### Crystals that contain hafnium and their minimum direct gap and mean nearest-neighbour distance

For this table we took 9 crystals that contain hafnium and ran mBEEF calculations in VASP 6.6.1 to get their minimum direct gap and mean nearest-neighbour distance.

```
crystal,structure,minimum direct gap (eV),mean nearest-neighbour distance (Å)
HfRhAs,half-Heusler,0.534,2.5932
HfSiO4,F-43m,5.123,1.6636
MgHfAl2O6,R3,6.126,1.8986
HfAlIrRu,F-43m,0.321,2.6815
Lu2MgHfO6,R3,5.544,2.0731
HfZnCu2Se4,I-4,1.550,2.4522
HfSnS4,I-4,2.050,2.3863
MgSc2HfO6,R3,5.188,2.0503
La2MgHfO6,R3,4.969,2.1185
```

- On the whole, minimum direct gap and mean nearest-neighbour distance pulled in opposite directions here. Where the minimum direct gap was larger, the mean nearest-neighbour distance was mostly smaller.
- Lu2MgHfO6 and HfSiO4 were among the cases that broke the trend. With 5.544 eV, Lu2MgHfO6 had a minimum direct gap that was larger than the 5.123 eV of HfSiO4, and still its mean nearest-neighbour distance of 2.0731 Å was larger than the 1.6636 Å of HfSiO4.
- The largest minimum direct gap in the table belonged to MgHfAl2O6 (6.126 eV), and the smallest minimum direct gap belonged to HfAlIrRu (0.321 eV).
- Among the 5 crystals that contain oxygen, the average minimum direct gap was 5.390 eV, against 1.114 eV among all the others.